## Surface energy, density of states near the Fermi level and work function of films with (100) faces

Below are surface energy, density of states near the Fermi level and work function of 16 films with (100) faces. All values were calculated with PBEsol in VASP 6.6.1.

```
crystal           crystal structure    film  surface energy (J/m²)  DOS within 0.2 eV of the Fermi level (states/eV per atom)  work function (eV)
KLaNb2O6(100)                 I-42m  11.3 Å                  1.257                                                       0.34               2.957
AlCu(100)                      C2/m   8.8 Å                  1.552                                                       0.35               4.100
BaZn2Sn2(100)                P4/nmm   7.1 Å                  0.692                                                       0.41               3.899
Al5Cu3Ru2(100)                 C2/m  12.1 Å                  2.301                                                       0.45               4.599
PdSi(100)                      Pnma   5.5 Å                  1.778                                                       0.52               4.982
Cu5Ir(100)                     C2/m  12.5 Å                  1.749                                                       0.55               5.116
Ca2Pd2Ge(100)                  Fdd2   9.9 Å                  1.230                                                       0.66               3.485
ZrTiSi2(100)                 P2_1/m   5.1 Å                  2.026                                                       0.68               3.816
Ti3TaAl6Ni2(100)               P2/m  13.5 Å                  1.806                                                       0.78               4.802
TaW(100)                       Cmmm  14.4 Å                  3.755                                                       0.93               4.110
FeNi(100)                        C2   4.0 Å                  2.335                                                       1.02               5.014
Ta5Nb(100)                     P2/m   5.7 Å                  2.917                                                       1.13               3.752
CoNiCu(100)                    I4mm   6.2 Å                  2.498                                                       1.13               4.561
CeIr2P2(100)                 P4/nmm   4.1 Å                  1.565                                                       1.14               4.345
TiMo5(100)                     P2/m   5.5 Å                  3.475                                                       1.18               3.944
Al3CoRu2(100)                  Cmmm   4.1 Å                  2.601                                                       1.46               4.708
```

Density of states near the Fermi level tends to be higher where surface energy is higher. Al5Cu3Ru2(100) and CeIr2P2(100) go against this: Al5Cu3Ru2(100) has the higher surface energy (2.301 J/m² against 1.565 J/m²) but the lower density of states near the Fermi level (0.45 states/eV per atom against 1.14 states/eV per atom).